The following data cover 7 crystals that contain silver. For each, the table gives the onset of strong absorption, volume per atom and extinction coefficient at 193 nm, calculated with HSE06 in VASP.

| crystal | structure | onset of absorption above 10 per μm (eV) | volume per atom (Å³) | extinction coefficient at 193 nm |
|---|---|---|---|---|
| Mg2InAgS4 | I-42m | 4.107 | 23.65 | 0.95 |
| VAgO3 | R-3 | 3.358 | 12.10 | 1.31 |
| ScAgS2 | I-42d | 3.683 | 24.48 | 1.38 |
| AlAgSe2 | I-42d | 3.907 | 24.74 | 1.63 |
| ScInAg2S4 | P2/m | 3.485 | 23.79 | 1.70 |
| ScAg2BiS4 | P2/m | 2.655 | 21.03 | 1.94 |
| ScAg2SbS4 | P2/m | 2.119 | 20.41 | 1.98 |

The largest volume per atom in the table belongs to AlAgSe2 (24.74 Å³). The smallest volume per atom belongs to VAgO3 (12.10 Å³). The volume per atom and the onset of strong absorption tend to go together here. Where the volume per atom is larger, the onset of strong absorption is mostly higher as well. ScAgS2 and Mg2InAgS4 show an exception. The volume per atom is larger for ScAgS2 (24.48 Å³, against 23.65 Å³ for Mg2InAgS4), yet the onset of strong absorption of ScAgS2 is lower: 3.683 eV against 4.107 eV.